### Computed density of states near the Fermi level, degree of spin polarisation near the Fermi level and maximum atomic spin moment for crystals that contain cobalt

For 14 crystals that contain cobalt, the density of states near the Fermi level, degree of spin polarisation near the Fermi level and maximum atomic spin moment were calculated with PBE in SIESTA. The values are collected in the following table. Structural relaxation preceded these calculations and was performed with PBEsol.

```
crystal               DOS within 0.2 eV of the Fermi level (states/eV per atom)  degree of spin polarisation (%)  max. spin moment of an atom (μB)
CoNiRu (I4mm)                                                             1.412                              4.1                              0.97
Al4Co2NiIr (Pmmm)                                                         0.462                             10.2                              0.30
CoPtMo6 (Pm-3)                                                            1.104                             21.9                              1.17
MgCoPb2O4 (P4/mmm)                                                        0.433                             30.3                              0.70
MnFe5Co2Ni2 (P4/mmm)                                                      1.121                             42.8                              2.77
Cd2Co3Ni3N2 (Pmmm)                                                        0.831                             47.0                              1.04
CoNiBi2O6 (P4mm)                                                          0.465                             48.1                              0.84
Co2B (I4/mcm)                                                             1.021                             50.1                              1.02
CoCu (P2/m)                                                               0.831                             60.5                              1.56
AlCo2Ni (C2/m)                                                            1.253                             61.3                              1.29
CoCu (R-3m)                                                               0.920                             63.9                              1.56
Co5Ni4Pd (P3m1)                                                           1.003                             68.2                              1.78
Fe3Co2Pt (P-3m1)                                                          1.015                             73.1                              2.80
CoNi2Pd2 (I4mm)                                                           1.337                             74.3                              1.86
```

The maximum atomic spin moment ranges from 0.30 μB for Al4Co2NiIr to 2.80 μB for Fe3Co2Pt. The table shows a tendency for the degree of spin polarisation near the Fermi level to be higher in crystals whose maximum atomic spin moment is larger. MnFe5Co2Ni2 and AlCo2Ni run against this tendency. MnFe5Co2Ni2 has the larger maximum atomic spin moment of the two (2.77 μB and 1.29 μB), while its degree of spin polarisation near the Fermi level is lower (42.8 % and 61.3 %). The degree of spin polarisation near the Fermi level of MnFe5Co2Ni2 is 42.8 % and that of Fe3Co2Pt is 73.1 %, a clear difference, even though their maximum atomic spin moment is nearly equal at 2.77 μB and 2.80 μB.